# Computed maximum atomic spin moment and gap between filled and empty levels for point defects in crystals that contain hafnium

The maximum atomic spin moment and gap between filled and empty levels given here for 9 point defects in crystals that contain hafnium are results of HSE06 calculations run in VASP 6.6.1. The structures were not relaxed with the method used here but with r2SCAN.

```
crystal    crystal structure                                             defect  max. spin moment of an atom (μB)  gap between filled and empty levels (eV)
ZrHfSi2O8                 Cm                                            12.5% V                             0.980                                     3.398
Mg4HfTiO8               C2/m  Ti-on-Mg antisite (4-fold site), cell of 28 atoms                             0.858                                     1.328
HfO2                  Pca2_1                         Mg-doped, cell of 24 atoms                             0.662                                     1.395
ZrHfO4                 I-4m2                       Zr vacancy, cell of 29 atoms                             0.654                                     2.206
HfTi2GeO8                 P3                                            4.17% N                             0.567                                     2.277
HfSiO4              I4_1/amd                                             25% Na                             0.438                                     0.646
BaHfN2                P4/nmm                         Si-doped, cell of 32 atoms                             0.219                                     0.000
CaHf2PbO6               Imm2                         Ag-doped, cell of 40 atoms                             0.128                                     0.100
ZrHfGe2O8               P422                          Y-doped, cell of 48 atoms                             0.047                                     0.000
```

Crystals with a larger maximum atomic spin moment tend to have a larger gap between filled and empty levels. Compared with HfTi2GeO8 with 4.17% N, the Ti-on-Mg antisite in Mg4HfTiO8 goes against the tendency. Its maximum atomic spin moment is larger (0.858 μB against 0.567 μB), but its gap between filled and empty levels is smaller (1.328 eV against 2.277 eV). ZrHfSi2O8 with 12.5% V has the largest maximum atomic spin moment in the set, 0.980 μB, while Y-doped ZrHfGe2O8 has the smallest maximum atomic spin moment, 0.047 μB.